## Computed minimum direct gaps of crystals of space group Cm

Computed values of the minimum direct gaps are given for 10 crystals of space group Cm. We used HSE06 within VASP. The geometries come from an earlier relaxation with r2SCAN. Unlike the other columns, the mean atomic mass comes from the formula.

```
crystal        minimum direct gap (eV)  mean atomic mass (u)
ScAlO3                           4.925                 23.99
ScIn3O6                          3.537                 48.54
CaMg3Se4                         3.506                 53.61
Ta3NbO10                         3.309                 56.84
Ba4Y2ScAlSe10                    2.552                 88.27
Ba4Y2ScSbSe10                    1.857                 93.53
TaNbN2                           1.286                 75.47
AlGaW2S8                         1.073                 60.07
AlIn2SbAs2                       0.779                 88.04
AlGaIn8As10                      0.648                 88.22
```

At 4.925 eV, ScAlO3 shows the largest minimum direct gap of the set. AlGaIn8As10 shows the smallest, with 0.648 eV. In most cases, the crystals with a larger minimum direct gap have a lower mean atomic mass. Compare Ba4Y2ScAlSe10 with AlGaW2S8. The minimum direct gap is larger for Ba4Y2ScAlSe10 (2.552 eV against 1.073 eV). The mean atomic mass is higher for Ba4Y2ScAlSe10 (88.27 u against 60.07 u). The trend likewise fails for Ba4Y2ScSbSe10 and AlIn2SbAs2. With 1.857 eV against 0.779 eV, Ba4Y2ScSbSe10 has the larger minimum direct gap. The mean atomic mass of Ba4Y2ScSbSe10 (93.53 u) is still higher than that of AlIn2SbAs2 (88.04 u). The mean minimum direct gap is 3.924 eV over the 3 crystals that contain oxygen. It is 1.672 eV over the remaining crystals.

Whether every crystal here can be made is not settled by such calculations. Some of them are known only on paper.